The table lists the mean nearest-neighbour distance and surface energy of 12 films with (110) faces that contain nickel. All values were calculated with EAM in LAMMPS.

| crystal | crystal structure | film | mean nearest-neighbour distance (Å) | surface energy (J/m²) |
|---|---|---|---|---|
| NiAg3(110) | P4/mmm | 6.0 Å | 2.66 | 1.040 |
| NiCu2Ag(110) | P4mm | 7.6 Å | 2.52 | 1.311 |
| Fe2CoNi(110) | Pmmm | 6.1 Å | 2.48 | 1.591 |
| Fe3Co2Ni(110) | P4/mmm | 8.0 Å | 2.43 | 1.693 |
| FeNi2(110) | I4/mmm | 5.3 Å | 2.49 | 1.762 |
| AlNi(110) | CsCl type | 22.3 Å | 2.44 | 1.890 |
| Ta2Ni3(110) | P4/nmm | 4.4 Å | 2.50 | 1.968 |
| NiCu3(110) | Pmmm | 6.1 Å | 2.50 | 2.190 |
| FeNiPt2(110) | Pmmm | 8.6 Å | 2.54 | 2.424 |
| Ni2Pt(110) | I4/mmm | 3.7 Å | 2.51 | 2.439 |
| NiPt(110) | P4/mmm | 17.1 Å | 2.58 | 2.484 |
| NiCu(110) | P4/mmm | 10.6 Å | 2.50 | 2.670 |

Among these crystals, NiCu(110) has the highest surface energy (2.670 J/m²) and NiAg3(110) the lowest surface energy (1.040 J/m²). The mean nearest-neighbour distance does not follow the surface energy in any consistent way here.